The mean nearest-neighbour distance and density below are computed values. We got them with LDA in SIESTA, for 16 crystals that contain niobium. The mean atomic mass is just the formula, worked out. No calculation needed.

```
crystal,mean nearest-neighbour distance (Å),mean atomic mass (u),density (g/cm³)
TaNb2W2 (I4/mmm),2.75,146.89,14.90
ZrTaNbN3 (C2/c),2.16,67.85,10.42
TaNb3N4 (P-6m2),2.18,64.46,10.36
NbMoN2 (P-3m1),2.17,54.22,8.93
NbMo2Ge6 (C222),2.62,80.07,8.84
Nb3Ni4WSi4 (Pm),2.37,67.47,8.76
ZrNb2Pb3O9 (Pm),2.14,69.51,8.65
Nb6AlGa (Pm-3),2.60,81.77,8.19
NbW3S8 (P-6m2),2.41,75.08,7.28
KNbCdWO6 (F-43m),2.10,52.42,7.23
Na2TaNbO6 (R-3),2.04,41.58,6.01
Nb4TeSe4S3 (Cm),2.52,75.94,6.00
TaNbSe5 (P2/m),2.47,95.53,5.79
Ta3NbS10 (Pm),2.33,68.31,4.84
KLi3Nb4O12 (R3),1.96,31.18,4.70
Ca2NbO4 (I4/mmm),2.04,33.87,4.34
```

The mean nearest-neighbour distance runs from 1.96 Å for KLi3Nb4O12 up to 2.75 Å for TaNb2W2. Put the mean nearest-neighbour distance next to the mean atomic mass. Mostly, when one goes up, so does the other. Here's an exception. The mean nearest-neighbour distance of TaNb3N4, 2.18 Å, is larger than the 2.14 Å of ZrNb2Pb3O9. Even so, the mean atomic mass of TaNb3N4 is lower: 64.46 u, where ZrNb2Pb3O9 has 69.51 u. Put NbMo2Ge6 and TaNbSe5 side by side as well. Mean nearest-neighbour distance: 2.62 Å for NbMo2Ge6, 2.47 Å for TaNbSe5. So NbMo2Ge6 is the one with the larger mean nearest-neighbour distance. Mean atomic mass: 80.07 u for NbMo2Ge6, 95.53 u for TaNbSe5. Here the mean atomic mass of NbMo2Ge6 is the lower one.